The following table holds results for 13 crystals of two elements, namely their band gaps. These were computed with HSE12 in the unnamed plane-wave code. Before these calculations, the structures had been relaxed with a different method, r2SCAN. The mean atomic mass is taken from the formula of each crystal and does not come from the calculations.

```
crystal,structure,mean atomic mass (u),band gap (eV)
AlN,NiAs type,20,6.7
AlN,wurtzite,20,6.1
AlN,rock salt,20,6.5
AlN,R3m,20,5.5
SnO2,Pbcn,50,3.7
Al2Ru,Fddd,52,0.8
CdO,rock salt,64,1.3
Y6O,P-31m,78,0.0
Cu2Ag3,P4/nmm,90,0.0
Sb3Te2,R-3m,124,0.0
Pt2Si,I4/mmm,139,0.0
Pt2Ge,I4/mmm,154,0.0
Pt2Sn,I4/mmm,170,0.0
```

As a general tendency, the mean atomic mass and the band gap move in opposite directions: crystals whose mean atomic mass is higher usually have a smaller band gap. Al2Ru and CdO are one counterexample. The mean atomic mass of CdO (64 u) is higher than that of Al2Ru (52 u), but the band gap of CdO (1.3 eV) is larger than that of Al2Ru (0.8 eV). Among the crystals, 4 contain nitrogen. Their mean band gap is 6.2 eV, compared with 0.6 eV for the remaining ones.